The table lists the Fermi velocity and lattice parameter a of 7 crystals of space group P4mm, calculated with LDA in SIESTA 5.4.2. Unlike the other columns, the mean atomic mass is taken from the formula, not from the calculations.

\begin{tabular}{lrrr}
\hline
crystal & mean atomic mass (u) & mean Fermi velocity (×10⁵ m/s) & a (Å) \\
\hline
GaInO2 & 54.14 & 3.176 & 3.67 \\
Cr2TeSe & 77.64 & 2.172 & 3.50 \\
TiAlPt2 & 116.25 & 3.138 & 3.37 \\
CoNiSiGe & 54.59 & 3.452 & 3.12 \\
ZnAlCd & 68.26 & 10.941 & 2.86 \\
TiAlCu2 & 50.49 & 3.678 & 2.86 \\
AlCoCuW & 83.33 & 3.584 & 2.77 \\
\hline
\end{tabular}

In most cases, where the lattice parameter a is larger, the Fermi velocity is lower. ZnAlCd and AlCoCuW go against this tendency: ZnAlCd has the larger lattice parameter a of the two (2.86 Å against 2.77 Å), yet its Fermi velocity, 10.941 ×10⁵ m/s, is higher than that of AlCoCuW, 3.584 ×10⁵ m/s. With 10.941 ×10⁵ m/s, ZnAlCd has the highest Fermi velocity of all, while the Fermi velocity of Cr2TeSe, 2.172 ×10⁵ m/s, is the lowest in the table.